# Table of formation energy and mean nearest-neighbour distance for crystals that contain titanium

This table gives formation energy and mean nearest-neighbour distance for 10 crystals that contain titanium, all values calculated with PW91 in SIESTA.

| crystal | structure | formation energy (eV/atom) | mean nearest-neighbour distance (Å) |
|---|---|---|---|
| Ti4AlN3 | P6_3/mmc | −1.693 | 2.191 |
| BaSrTi2O6 | P4mm | −3.403 | 2.092 |
| TiTaMo10 | I4/mmm | −0.097 | 2.738 |
| TiNbSi4 | F222 | −0.539 | 2.560 |
| Ti3Ir3Si2Ge | P-6 | −0.885 | 2.514 |
| Sr2TiNbS6 | P4/mmm | −1.609 | 2.591 |
| BaSrTi2O6 | I4mm | −3.291 | 2.088 |
| TiNi2IrSi4 | Pm | −0.437 | 2.403 |
| Li4ZrTi3 | I4mm | 0.107 | 2.868 |
| BaCaTi2O6 | P4/mmm | −3.279 | 2.137 |

The mean nearest-neighbour distance broadly follows the formation energy: crystals whose formation energy is higher mostly have a larger mean nearest-neighbour distance. The tendency does not hold for TiNi2IrSi4 and Sr2TiNbS6: the formation energy of TiNi2IrSi4 is higher (−0.437 eV/atom against −1.609 eV/atom), while its mean nearest-neighbour distance is smaller (2.403 Å against 2.591 Å). Among these crystals the mean nearest-neighbour distance is largest for Li4ZrTi3 (2.868 Å) and smallest for BaSrTi2O6 (I4mm) (2.088 Å). Calculations of this kind do not show whether all of these crystals can be made, and some exist only on paper.